My calculations with r2SCAN+D3(BJ) in the unnamed plane-wave code gave the volume per atom and density of the 14 crystals of space group C2/c shown in the table. The mean atomic mass follows from the formula of each crystal and was not obtained from the calculations.

| crystal | mean atomic mass (u) | volume per atom (Å³) | density (g/cm³) |
|---|---|---|---|
| CI4 | 103.92 | 38.535 | 4.48 |
| SiTe2 | 94.43 | 34.750 | 4.51 |
| CBr4 | 66.33 | 29.787 | 3.70 |
| Ta2O5 | 63.13 | 11.852 | 8.84 |
| BaTiS4 | 52.24 | 27.382 | 3.17 |
| Sr2ScTaO6 | 49.71 | 12.981 | 6.36 |
| ScTaO4 | 48.32 | 10.887 | 7.37 |
| V2S5 | 37.45 | 17.999 | 3.46 |
| CCl4 | 30.76 | 24.953 | 2.05 |
| V2O5 | 25.98 | 10.078 | 4.28 |
| SiF4 | 20.82 | 13.569 | 2.55 |
| FeC5O5 | 17.81 | 15.041 | 1.97 |
| CF4 | 17.60 | 12.641 | 2.31 |
| H4C4NO | 8.21 | 8.958 | 1.52 |

When I compared the mean atomic mass with the volume per atom, a higher mean atomic mass was most of the time linked to a larger volume per atom. I noticed at least one case that does not fit. With 63.13 u, the mean atomic mass of Ta2O5 is higher than the 30.76 u of CCl4, but the volume per atom of Ta2O5 is smaller, at 11.852 Å³ against 24.953 Å³. Likewise, ScTaO4 has a higher mean atomic mass than FeC5O5 (48.32 u and 17.81 u), while the volume per atom I calculated for ScTaO4, 10.887 Å³, is smaller than the 15.041 Å³ I got for FeC5O5. At the top of the range for volume per atom is CI4 with 38.535 Å³, and at the bottom is H4C4NO with 8.958 Å³. If I only take the 6 crystals that contain oxygen, the mean volume per atom is 11.633 Å³. The other crystals give a mean of 24.952 Å³.